### Results for point defects in crystals that contain antimony: maximum gap near the Fermi level and maximum atomic spin moment

The table lists 13 point defects in crystals that contain antimony with their maximum gap near the Fermi level and maximum atomic spin moment. All values were calculated with HSE06 in VASP 6.6.1. The structures used here were relaxed with PBEsol before these calculations were made.

\begin{tabular}{lrrrr}
\hline
crystal & crystal structure & defect & max. gap near the Fermi level (eV) & max. spin moment of an atom (μB) \\
\hline
Mg3SbAs & Pm & Sn-doped, cell of 30 atoms & 0.33 & 0.261 \\
Al4SbAs3 & P-42m & As vacancy (site 1 of 2), +1.5\% biaxial strain in the (001) plane, cell of 63 atoms & 0.33 & 0.029 \\
Al5GaSb4P2 & Cm & Sb vacancy (site 2 of 4), cell of 35 atoms & 0.43 & 0.081 \\
GeBiSbSe4 & – & Sn-doped, sheet, cell of 28 atoms & 0.47 & 0.110 \\
Al7Sb3As2P2 & R3m & Se-doped, cell of 42 atoms & 0.59 & 0.026 \\
GaAlSb2 & P3m1 & Sb-on-Ga antisite, cell of 36 atoms & 0.63 & 0.000 \\
Al2Ga3Sb5 & R3m & Sb-on-Ga antisite (site 1 of 3), cell of 30 atoms & 0.64 & 0.000 \\
Al4Sb3As & Cm & Al vacancy (site 4 of 4), cell of 31 atoms & 0.79 & 0.168 \\
Sb2S3 & – & Sn-doped, sheet, cell of 30 atoms & 0.85 & 0.259 \\
InSb & zinc blende & 25\% Gd & 1.14 & 6.923 \\
Ba2SbI & P3m1 & I vacancy, cell of 35 atoms & 1.20 & 0.020 \\
K3Sb & Fm-3m & K vacancy (next to 8 K), cell of 31 atoms & 1.26 & 0.069 \\
Cd2SbPS6 & – & Sb-on-Cd antisite, sheet, cell of 30 atoms & 1.51 & 0.055 \\
\hline
\end{tabular}

Here the maximum gap near the Fermi level and the maximum atomic spin moment seem unrelated. Neither tracks the other in a clear way.